Crystals of two elements: shortest interatomic distance and density

Listed below are 9 crystals of two elements together with their shortest interatomic distance and density. These values were obtained from calculations with PBEsol performed in the unnamed plane-wave code.

```
crystal	structure	shortest distance (Å)	density (g/cm³)
SiO2	I4/mmm	1.607	1.9
SiAs	C2/m	2.332	3.8
Y5Ge3	P6_3/mcm	2.900	5.7
SnSe	GeS type	2.730	6.7
RuSi	CsCl type	2.520	8.7
Sn4Au	Ccce	2.858	9.0
LuZn2	Imma	2.500	9.4
PbO2	Pnma	2.206	9.9
TaP	I4_1md	2.509	11.4
```

The density did not follow the shortest interatomic distance in any recognizable way among these crystals. Of the crystals in the table, TaP had the highest density, at 11.4 g/cm³, and SiO2 the lowest, at 1.9 g/cm³. Among the crystals in the table, 3 contain silicon. Their mean density was 4.8 g/cm³, while that of the others was 8.7 g/cm³.